Crystals of the NiAs type: volume per atom and density

VASP 6.6.1 calculations with LDA give the volume per atom and density listed here for 14 crystals of the NiAs type. The atomic mass column is taken from the chemical formula alone.

| crystal | volume per atom (Å³) | mean atomic mass (u) | density (g/cm³) |
|---|---|---|---|
| KI | 39.90 | 83 | 3.5 |
| MgTe | 24.93 | 76 | 5.1 |
| RhTe | 19.11 | 115 | 10.0 |
| GaN | 9.40 | 42 | 7.4 |
| BN | 5.24 | 12 | 3.9 |
| CuI | 21.46 | 95 | 7.4 |
| VH | 7.52 | 26 | 5.7 |
| CdS | 19.51 | 72 | 6.1 |
| LaSc | 26.66 | 92 | 5.7 |
| PtSb | 20.24 | 158 | 13.0 |
| KF | 17.23 | 29 | 2.8 |
| CuAs | 15.09 | 69 | 7.6 |
| NiSb | 16.40 | 90 | 9.1 |
| PbSe | 27.94 | 143 | 8.5 |

The mean atomic mass and the volume per atom tend to rise together: a higher mean atomic mass mostly comes with a larger volume per atom. The trend fails for PtSb against KI. Mean atomic mass: 158 u and 83 u. Volume per atom: 20.24 Å³ and 39.90 Å³. So PtSb has the higher mean atomic mass, yet its volume per atom is smaller.

RhTe is also an exception. Its mean atomic mass is higher than that of MgTe (115 u against 76 u), yet its volume per atom is smaller (19.11 Å³ against 24.93 Å³). The largest volume per atom belongs to KI (39.90 Å³), the smallest to BN (5.24 Å³).